Table of defect formation energy, density of states near the Fermi level and maximum shift of a host atom for point defects in crystals that contain nitrogen

The table lists the calculated defect formation energy, density of states near the Fermi level and maximum shift of a host atom of 9 point defects in crystals that contain nitrogen. All values were obtained with r2SCAN+rVV10 in the unnamed plane-wave code.

```
crystal,crystal structure,defect,defect formation energy (eV),DOS within 0.4 eV of the Fermi level (states/eV per atom),max. shift of a host atom (Å)
Zr4HfC2N3,R3m,"Zr vacancy (site 1 of 4), cell of 29 atoms",5.42,0.21,0.13
MoN,P6_3mc,"He interstitial, cell of 33 atoms",4.35,0.32,0.13
Ta5NbN6,Pm,"N vacancy (site 6 of 6), cell of 23 atoms",3.82,0.21,0.09
Sc8N5,R-3m,"Sc vacancy (site 1 of 4), cell of 51 atoms",3.74,0.45,0.13
Hf3ZnN,Cmcm,"Zn interstitial, cell of 31 atoms",3.12,0.49,0.56
ZrTiN2,P4/mmm,"Ti vacancy, cell of 31 atoms",2.75,0.40,0.13
W3Mo2N5,Cm,"B interstitial, cell of 31 atoms",2.68,0.39,0.79
NbMoN2,P-6m2,"H interstitial, cell of 37 atoms",1.38,0.43,0.06
V5P3N,P6_3/mcm,"V vacancy (8-fold site), cell of 35 atoms",0.65,0.75,0.10
```

The defect formation energy ranges from 0.65 eV for the V vacancy in V5P3N to 5.42 eV for the Zr vacancy in Zr4HfC2N3. Crystals with a higher density of states near the Fermi level tend to have a lower defect formation energy. The Sc vacancy in Sc8N5 and the B interstitial in W3Mo2N5 depart from this tendency. The density of states near the Fermi level of the Sc vacancy in Sc8N5 is higher (0.45 states/eV per atom against 0.39 states/eV per atom), but its defect formation energy is higher (3.74 eV against 2.68 eV). Defect energies are given for neutral defects, with atoms exchanged with the pure elements.